VASP 6.6.1 calculations with PBE provided the mean nearest-neighbour distance and formation energy of the 20 crystals that contain tantalum in the table. The column of mean atomic mass depends only on the formula of each crystal, not on the calculations. It cannot be inferred from these calculations that all of the crystals are obtainable in practice, and some have so far been proposed only theoretically.

| crystal | mean nearest-neighbour distance (Å) | formation energy (eV/atom) | mean atomic mass (u) |
|---|---|---|---|
| TaTe4 (P4/mcc) | 2.8995 | -0.246 | 138.27 |
| TaW (Imma) | 2.7728 | -0.097 | 182.39 |
| TiTaMo2 (C2/m) | 2.7251 | -0.075 | 105.18 |
| TaNbGa6 (Cmme) | 2.7037 | -0.233 | 86.52 |
| ZrTa2Co8Ir (Cm) | 2.5629 | -0.261 | 93.07 |
| Ta4Al3Co8Ag (I4/mmm) | 2.5166 | -0.248 | 86.50 |
| Ta4AlGeC2 (P-6m2) | 2.3431 | -0.520 | 105.93 |
| TaNbB2 (P4/mmm) | 2.3019 | -0.641 | 73.87 |
| Hf4TaC5 (R-3m) | 2.2910 | -0.960 | 95.50 |
| TaNb4CN4 (Amm2) | 2.2304 | -0.990 | 62.06 |
| Ta3WN4 (P2/m) | 2.2244 | -0.758 | 97.84 |
| Rb2TaNbO6 (Fm-3m) | 2.2031 | -2.515 | 54.08 |
| Ta3NbC4 (P-6m2) | 2.1501 | -0.477 | 85.47 |
| Ta3VB4 (Pm) | 2.1110 | -0.790 | 79.63 |
| Ta2NbCN2 (Imm2) | 2.0996 | -0.888 | 82.47 |
| TiTa2CN2 (Amm2) | 2.0871 | -0.901 | 74.97 |
| TaAlN2 (P-6) | 2.0337 | -0.753 | 58.99 |
| TiTa3Cr2C6 (P3) | 2.0205 | 0.037 | 63.90 |
| TaAlN2O (Fmmm) | 1.9756 | -0.889 | 50.39 |
| TaNbAs2O10 (Pmc2_1) | 1.7577 | -1.997 | 41.69 |

The mean nearest-neighbour distance ranges from 1.7577 Å for TaNbAs2O10 to 2.8995 Å for TaTe4. Where the mean nearest-neighbour distance is larger, the mean atomic mass is mostly higher too. Although TaNb4CN4 has a larger mean nearest-neighbour distance than Ta2NbCN2 (2.2304 Å and 2.0996 Å), its mean atomic mass of 62.06 u is lower than the 82.47 u of Ta2NbCN2.